## Films that contain platinum: surface energy and density of states near the Fermi level

Using PBEsol in VASP, we calculated the surface energy and density of states near the Fermi level of 16 films that contain platinum, and the results are listed below.

```
crystal          crystal structure    film  surface energy (J/m²)  DOS within 0.2 eV of the Fermi level (states/eV per atom)
Fe3Ni2Pt(100)                 C2/m  15.3 Å                  2.586                                                      0.749
Co2Ni2Pt(11-20)                R3m   3.9 Å                  2.464                                                      1.438
VNiPt(001)                    C2/c  10.7 Å                  2.335                                                      0.895
PdPt(11-20)                   R-3m   8.2 Å                  2.221                                                      1.938
MnCoNiPt(110)                 Pmm2   6.4 Å                  2.058                                                      1.148
Co2CuPt(110)                  Pmmm   4.2 Å                  1.966                                                      1.088
Al3Ni2Pt(010)                 Cmmm  12.3 Å                  1.775                                                      0.393
NiPtSi(100)                  I-4m2   7.8 Å                  1.766                                                      0.516
Co3PdPt2O6(010)               C2/m   8.4 Å                  1.761                                                      0.517
TaPtSi2(100)                Pmn2_1   3.5 Å                  1.755                                                      0.852
HfPtGe2(100)                Pmn2_1   7.6 Å                  1.575                                                      0.560
ZrPtSi2(100)                Pmn2_1   4.1 Å                  1.476                                                      0.457
InPt2As(100)                Pmn2_1   5.6 Å                  1.247                                                      0.511
Pt2TeS(010)                 P2_1/m   7.5 Å                  1.029                                                      0.432
CdPtPb(110)           half-Heusler   4.6 Å                  0.805                                                      0.839
PtTeSe(010)                     Cm   3.9 Å                  0.580                                                      0.362
```

In most cases, the crystals with a higher density of states near the Fermi level also show a higher surface energy. Exceptions exist. For CdPtPb(110), the density of states near the Fermi level is 0.839 states/eV per atom and the surface energy 0.805 J/m², for Al3Ni2Pt(010) they are 0.393 states/eV per atom and 1.775 J/m², so the density of states near the Fermi level of CdPtPb(110) is higher while its surface energy is lower. MnCoNiPt(110) and Fe3Ni2Pt(100) are another exception: MnCoNiPt(110) has the higher density of states near the Fermi level (1.148 states/eV per atom against 0.749 states/eV per atom), yet its surface energy is lower (2.058 J/m² against 2.586 J/m²). The density of states near the Fermi level of TaPtSi2(100) is 0.852 states/eV per atom, almost the same as the 0.839 states/eV per atom of CdPtPb(110). Their surface energy values are clearly apart, though, at 1.755 J/m² and 0.805 J/m². At the top end of the surface energy range sits Fe3Ni2Pt(100) with 2.586 J/m², and at the bottom end sits PtTeSe(010) with 0.580 J/m².